**Record of ionisation energy and band gap for films that contain caesium**

The table below lists the ionisation energy and band gap of 18 films that contain caesium, all calculated with PBEsol in the unnamed plane-wave code.

```json
[
  {"crystal": "Cs2SiF6(110)", "crystal structure": "Fm-3m", "film": "9.4 Å", "ionisation energy (eV)": 7.825, "band gap (eV)": 6.507},
  {"crystal": "Cs2TiBr3Cl3(11-20)", "crystal structure": "R3m", "film": "3.7 Å", "ionisation energy (eV)": 6.452, "band gap (eV)": 2.000},
  {"crystal": "Cs2PtBr6(110)", "crystal structure": "Fm-3m", "film": "15.0 Å", "ionisation energy (eV)": 6.348, "band gap (eV)": 1.308},
  {"crystal": "Cs3AlF6(110)", "crystal structure": "Fm-3m", "film": "6.5 Å", "ionisation energy (eV)": 6.290, "band gap (eV)": 4.985},
  {"crystal": "CsCaBr3(10-10)", "crystal structure": "P6_3/mmc", "film": "13.4 Å", "ionisation energy (eV)": 6.106, "band gap (eV)": 4.244},
  {"crystal": "CsCN(010)", "crystal structure": "Amm2", "film": "11.5 Å", "ionisation energy (eV)": 5.707, "band gap (eV)": 4.254},
  {"crystal": "Cs2PtI2Br4(110)", "crystal structure": "–", "film": "8 Å, I at the surface", "ionisation energy (eV)": 5.644, "band gap (eV)": 0.889},
  {"crystal": "Cs2PtH3F3(110)", "crystal structure": "Fmm2", "film": "6.2 Å", "ionisation energy (eV)": 5.439, "band gap (eV)": 2.704},
  {"crystal": "CsNiCl3(11-20)", "crystal structure": "P6_3/mmc", "film": "10.6 Å", "ionisation energy (eV)": 5.199, "band gap (eV)": 0.371},
  {"crystal": "Cs3Rb3IBr2Cl3(100)", "crystal structure": "Cmm2", "film": "8.7 Å", "ionisation energy (eV)": 5.064, "band gap (eV)": 3.690},
  {"crystal": "Cs3RbI2Br2(10-10)", "crystal structure": "R-3m", "film": "7.4 Å", "ionisation energy (eV)": 4.710, "band gap (eV)": 2.957},
  {"crystal": "CsErSe4(100)", "crystal structure": "P4/nbm", "film": "6.1 Å", "ionisation energy (eV)": 4.682, "band gap (eV)": 0.155},
  {"crystal": "CsAg3S2(100)", "crystal structure": "C2/m", "film": "14.6 Å", "ionisation energy (eV)": 4.024, "band gap (eV)": 0.460},
  {"crystal": "CsCd4As3(11-20)", "crystal structure": "R-3m", "film": "9.0 Å", "ionisation energy (eV)": 3.985, "band gap (eV)": 0.201},
  {"crystal": "Cs2NbCuSe4(100)", "crystal structure": "Fddd", "film": "5.7 Å", "ionisation energy (eV)": 3.892, "band gap (eV)": 0.236},
  {"crystal": "Cs3K2AgSb2(11-20)", "crystal structure": "R-3m", "film": "9.3 Å", "ionisation energy (eV)": 2.612, "band gap (eV)": 0.273},
  {"crystal": "Cs4CdAsP(11-20)", "crystal structure": "R3m", "film": "15.5 Å", "ionisation energy (eV)": 2.452, "band gap (eV)": 0.479},
  {"crystal": "CsRbO2(100)", "crystal structure": "Imm2", "film": "8.4 Å", "ionisation energy (eV)": 1.917, "band gap (eV)": 0.988}
]
```

The ionisation energy was highest for Cs2SiF6(110) (7.825 eV) and lowest for CsRbO2(100) (1.917 eV). In most cases, a crystal with a higher ionisation energy also showed a larger band gap. CsErSe4(100) and CsRbO2(100) were one exception. Although CsErSe4(100) had the higher ionisation energy (4.682 eV, against 1.917 eV for CsRbO2(100)), its band gap of 0.155 eV was smaller than the 0.988 eV of CsRbO2(100). Similar ionisation energy did not mean similar band gap here. For Cs3RbI2Br2(10-10) and CsErSe4(100) the ionisation energy was 4.710 eV and 4.682 eV, while the band gap was 2.957 eV and 0.155 eV. Averaged over the 3 crystals that contain fluorine, the ionisation energy was 6.518 eV, against 4.586 eV for the rest.